The table below lists the density of states near the Fermi level and change in volume per atom of 11 point defects in crystals that contain lithium, all of which I calculated with PBEsol in VASP.

| crystal | crystal structure | defect | DOS within 0.4 eV of the Fermi level (states/eV per atom) | change in volume (%) |
|---|---|---|---|---|
| Sr4LiMg | I422 | In-doped, cell of 24 atoms | 1.130 | -0.67 |
| LiIr3 | Imm2 | 3.7% Pd | 0.689 | 0.03 |
| Li2InNi | F-43m | 12.5% Co | 0.489 | -0.16 |
| LiTiO2 | R-3m | 25% Bi | 0.479 | 13.86 |
| Li2Fe2AsP | P4mm | 25% Mg | 0.473 | 1.34 |
| Li6AlCu | P-6m2 | 16.7% Ag | 0.341 | -5.34 |
| Li3Ag3Sn2 | Pmmm | Cd-doped, cell of 32 atoms | 0.301 | 1.20 |
| Li5In4 | P-3m1 | Al-doped, cell of 36 atoms | 0.175 | -0.97 |
| LiInO | P4/mmm | 25% Mg, −1.5% biaxial strain in the (001) plane | 0.147 | 4.55 |
| LiAlGe | half-Heusler | Sb-doped, cell of 48 atoms | 0.095 | 1.21 |
| Li4CuAgBi2 | R3m | 12.5% Sn | 0.090 | -1.59 |

As far as this table shows, the change in volume per atom does not follow the density of states near the Fermi level in any obvious way. I found the highest density of states near the Fermi level for In-doped Sr4LiMg, at 1.130 states/eV per atom, while the lowest belongs to Li4CuAgBi2 with 12.5% Sn, at 0.090 states/eV per atom.